We used VASP 6.6.1 with PBEsol to calculate the mean nearest-neighbour distance, electron affinity and ionisation energy of 16 films with (100) faces. The table shows what came out.

| crystal | crystal structure | film | mean nearest-neighbour distance (Å) | electron affinity (eV) | ionisation energy (eV) |
|---|---|---|---|---|---|
| TiO2(100) | P4_2/mnm | 13.8 Å | 1.87 | 5.446 | 7.600 |
| Al4GaP5(100) | Imm2 | 5.8 Å | 2.34 | 5.228 | 5.567 |
| Al2GaP3(100) | Imm2 | 5.8 Å | 2.34 | 5.206 | 5.580 |
| Li3AlGa2O6(100) | C2/m | 12.6 Å | 1.87 | 5.156 | 5.202 |
| HfSiSe(100) | P4/nmm | 7.2 Å | 2.59 | 4.570 | 4.616 |
| In5BiSb4(100) | Imm2 | 7.0 Å | 2.83 | 4.416 | 4.506 |
| LaSbTe(100) | P4/nmm | 8.7 Å | 3.04 | 4.223 | 4.364 |
| Ga5Sb4As(100) | I-4 | 14.3 Å | 2.59 | 4.217 | 4.815 |
| Ga2SeS(100) | Pmn2_1 | 9.3 Å | 2.31 | 4.004 | 5.297 |
| Mg3Zn2O5(100) | C2/m | 17.3 Å | 2.04 | 3.941 | 4.181 |
| GaIn4P5(100) | Imm2 | 4.1 Å | 2.41 | 3.728 | 5.427 |
| MgSiO3(100) | – | 12 Å, O at the surface | 1.71 | 3.235 | 7.751 |
| YSc2InN4(100) | I-4m2 | 4.6 Å | 2.17 | 2.645 | 3.605 |
| RbAuS(100) | – | 10 Å, Au at the surface | 2.63 | 2.311 | 4.144 |
| Ba2PbAs2(100) | Cmc2_1 | 4.5 Å | 2.96 | 1.429 | 2.567 |
| RbO(100) | Immm | 6.2 Å | 2.13 | 1.230 | 2.016 |

Crystals with a larger electron affinity mostly also have a higher ionisation energy. One case that goes against this is HfSiSe(100) compared with MgSiO3(100). With an electron affinity of 4.570 eV against 3.235 eV, HfSiSe(100) has the larger electron affinity, but its ionisation energy of 4.616 eV is lower than the 7.751 eV of MgSiO3(100). Of all the crystals in the table, TiO2(100) has the largest electron affinity (5.446 eV) and RbO(100) the smallest (1.230 eV).